Lattice parameter a and density of crystals of space group Pn-3m that contain sulfur

Listed here are 7 crystals of space group Pn-3m that contain sulfur with their lattice parameter a and density, as calculated with PBEsol in VASP.

| crystal | a (Å) | density (g/cm³) |
|---|---|---|
| Au2S | 5.24 | 9.86 |
| Hg2S | 5.98 | 6.74 |
| NaLi3S2 | 5.94 | 1.71 |
| Ag2S | 5.33 | 5.45 |
| Li2S | 5.20 | 1.09 |
| In2S | 6.29 | 3.49 |
| Cu2S | 4.88 | 4.56 |

Of the crystals listed, In2S has the largest lattice parameter a, 6.29 Å, and Cu2S the smallest, 4.88 Å. Sorting the crystals by lattice parameter a brings no clear order into their density.